**Table: density and mean nearest-neighbour distance of crystals that contain magnesium**

Listed below are the density and mean nearest-neighbour distance of 9 crystals that contain magnesium, as calculated with MACE-MPA-0 in MACE 0.3.16. The mean atomic mass in the table is not a calculated result. It follows directly from the formula.

| crystal | density (g/cm³) | mean nearest-neighbour distance (Å) | mean atomic mass (u) |
|---|---|---|---|
| MgSc3 (Imm2) | 2.7 | 3.1684 | 39.8 |
| Mg2Cd (Cmcm) | 4.1 | 3.0878 | 53.7 |
| Mg3AsP (P-3m1) | 2.9 | 2.6475 | 35.8 |
| MgMnGe (P4/nmm) | 5.0 | 2.6166 | 50.6 |
| La4MgS6O (P6_3mc) | 4.9 | 2.5601 | 65.7 |
| MgSc4P4O (P-43m) | 3.0 | 2.2018 | 34.4 |
| MgCd4O5 (I-4) | 5.8 | 2.1076 | 55.4 |
| Mg2ZnHgO4 (Imm2) | 6.6 | 2.0754 | 47.3 |
| MgCdNF (P3m1) | 4.4 | 2.0552 | 42.4 |

Of all crystals here, MgCdNF comes out with the smallest mean nearest-neighbour distance, 2.0552 Å. At the other end is MgSc3, with 3.1684 Å. Crystals with a larger mean nearest-neighbour distance mostly have a lower density. This does not hold for MgMnGe and MgSc4P4O. The mean nearest-neighbour distance of MgMnGe is larger (2.6166 Å against 2.2018 Å), but its density of 5.0 g/cm³ is higher than the 3.0 g/cm³ of MgSc4P4O. Although Mg2ZnHgO4 and MgCdNF are close in mean nearest-neighbour distance, at 2.0754 Å and 2.0552 Å, their density is quite different (6.6 g/cm³ and 4.4 g/cm³).